### Films with (11-20) faces: work function and density of states near the Fermi level

The table lists the work function and density of states near the Fermi level of 15 films with (11-20) faces, calculated with PBE+rVV10L in VASP. Geometries were taken from a prior relaxation with PBEsol.

| crystal | crystal structure | film | work function (eV) | DOS within 0.2 eV of the Fermi level (states/eV per atom) |
|---|---|---|---|---|
| YB2(11-20) | – | 12 Å, Y at the surface | 3.03 | 0.4 |
| Ti2C(11-20) | R-3m | 4.6 Å | 3.37 | 1.2 |
| Lu2Y5B14(11-20) | – | 12 Å, Lu at the surface | 3.41 | 0.4 |
| Y5Sc2B14(11-20) | – | 12 Å, Sc at the surface | 3.65 | 0.4 |
| Nb2CS(11-20) | P6_3/mmc | 8.2 Å | 4.09 | 0.5 |
| NbN(11-20) | WC type | 8.8 Å | 4.19 | 0.5 |
| Y5Hf2B14(11-20) | – | 12 Å, Hf at the surface | 4.20 | 0.5 |
| HfTi2(11-20) | P-6m2 | 11.6 Å | 4.45 | 1.4 |
| Si2GeC(11-20) | R3m | 10.0 Å | 4.47 | 0.3 |
| WN(11-20) | WC type | 9.9 Å | 4.54 | 0.5 |
| Ni2BiAs(11-20) | P-6m2 | 7.6 Å | 4.56 | 0.6 |
| CoPd(11-20) | WC type | 9.3 Å | 4.60 | 1.2 |
| LiNiSeS(11-20) | P3m1 | 6.9 Å | 4.88 | 0.5 |
| PtTeS(11-20) | P3m1 | 7.7 Å | 5.09 | 0.7 |
| BeGeAs2(11-20) | R3m | 5.7 Å | 5.34 | 0.3 |

In the table, YB2(11-20) has the smallest work function, 3.03 eV, and BeGeAs2(11-20) the largest, 5.34 eV. Work function and density of states near the Fermi level show no consistent trend with respect to each other here. With almost equal work functions, 3.37 eV and 3.41 eV, Ti2C(11-20) and Lu2Y5B14(11-20) still differ clearly in density of states near the Fermi level: 1.2 states/eV per atom against 0.4 states/eV per atom.